**Minimum direct gaps across crystals of space group R-3m, as calculated**

The minimum direct gaps shown for these 17 crystals of space group R-3m are calculated values, obtained with WC in FLEUR. The structures themselves come from an earlier relaxation with r2SCAN. No calculation is behind the mean atomic mass. The formula of each crystal determines it.

\begin{tabular}{lrr}
\hline
crystal & minimum direct gap (eV) & mean atomic mass (u) \\
\hline
Zn3CdO4 & 0.30 & 46.6 \\
TlBiS2 & 0.38 & 119.4 \\
AlIn3N4 & 0.81 & 53.4 \\
MgCN2 & 1.01 & 16.1 \\
GaCuO2 & 1.64 & 41.3 \\
Ba2TeS & 1.86 & 108.6 \\
Al4C3 & 1.98 & 20.6 \\
SiGe5N8 & 2.13 & 35.9 \\
MgHfN2 & 2.25 & 57.7 \\
Sr2TeSe & 2.35 & 95.5 \\
KScS2 & 2.40 & 37.0 \\
LaTlS2 & 2.46 & 101.9 \\
Mg2SeS & 2.68 & 39.9 \\
HfSnO4 & 2.77 & 60.2 \\
ZrHfO4 & 3.56 & 55.6 \\
GaAl3N4 & 3.84 & 25.8 \\
BaTiF6 & 4.67 & 37.4 \\
\hline
\end{tabular}

Knowing the minimum direct gap of a crystal here says little about its mean atomic mass. Across the table, minimum direct gaps run from 0.30 eV for Zn3CdO4 to 4.67 eV for BaTiF6.